### The density of states near the Fermi level, maximum atomic spin moment, distance to the site's neighbours and change in volume per atom of point defects in crystals that contain iron

For 10 point defects in crystals that contain iron, the density of states near the Fermi level, maximum atomic spin moment, distance to the site's neighbours and change in volume per atom come from calculations with PBEsol in VASP. The table collects them.

\begin{tabular}{lrrrrrr}
\hline
crystal & crystal structure & defect & DOS within 0.4 eV of the Fermi level (states/eV per atom) & max. spin moment of an atom (μB) & mean distance to neighbours (Å) & change in volume (\%) \\
\hline
FeNi3 & Cmmm & 16.7\% Cu & 1.0 & 2.67 & 2.474 & 1.060 \\
Fe3N & P6\_322 & S-doped, cell of 24 atoms & 1.0 & 1.99 & 2.103 & 4.261 \\
Ga2Fe6C & P4/mmm & 25\% Zn & 0.8 & 2.24 & 2.594 & 0.049 \\
FeCo2Ni & P4/mmm & 12.5\% Cu & 1.0 & 2.58 & 2.469 & -0.016 \\
ScFe2 & P6\_3/mmc & 12.5\% Mn & 1.0 & 1.34 & 2.418 & -0.380 \\
MnFePt6 & P4/mmm & 8.33\% Ag & 0.9 & 3.79 & 2.760 & 0.799 \\
Fe2Ni3Pt3 & Pmm2 & 16.7\% Pd & 0.9 & 3.04 & 2.636 & -0.312 \\
Fe & bcc & 6.25\% Mn & 1.0 & 2.32 & 2.402 & -0.261 \\
Fe2CoNiB4 & Pm & 25\% Ga & 0.5 & 0.00 & 2.241 & 3.531 \\
Fe9Co7 & Pm-3m & Zn-doped, cell of 32 atoms & 0.7 & 2.66 & 2.470 & 0.454 \\
\hline
\end{tabular}

Crystals with a larger maximum atomic spin moment mostly have a larger distance to the site's neighbours as well. An exception to the trend: FeCo2Ni with 12.5% Cu has a larger maximum atomic spin moment than Ga2Fe6C with 25% Zn (2.58 μB against 2.24 μB), but a smaller distance to the site's neighbours (2.469 Å against 2.594 Å). MnFePt6 with 8.33% Ag has the largest distance to the site's neighbours in the table, 2.760 Å. S-doped Fe3N has the smallest, 2.103 Å.